For 6 crystals of four elements, density, formation energy, static permittivity and refractive index were computed. The method was r2SCAN, and the program was the unnamed code. The table shows the results.

```
crystal      structure  density (g/cm³)  formation energy (eV/atom)  static relative permittivity  long-wavelength refractive index
Ba2ZnWO6         Fm-3m             7.67                      -2.705                         31.85                              2.14
LaY2Cu3O6         C2/m             5.16                      -2.558                         11.30                              2.15
Y2InCu3O6         C2/m             5.41                      -2.154                         10.00                              2.18
CsK3Tl4O4           P1             6.22                      -1.084                          9.86                              2.14
Mg2Zn2CdSe5       Imm2             4.51                      -1.067                          8.43                              2.33
LiAl3As2Se2      P-4m2             3.57                      -0.935                          8.42                              2.47
```

Ba2ZnWO6 has the highest density in the table, 7.67 g/cm³. The lowest density belongs to LiAl3As2Se2, with 3.57 g/cm³. Where the density is higher, the refractive index is mostly lower. Y2InCu3O6 does not follow this. Its density is higher than that of LaY2Cu3O6, 5.41 g/cm³ against 5.16 g/cm³. Yet its refractive index is higher: 2.18 against 2.15.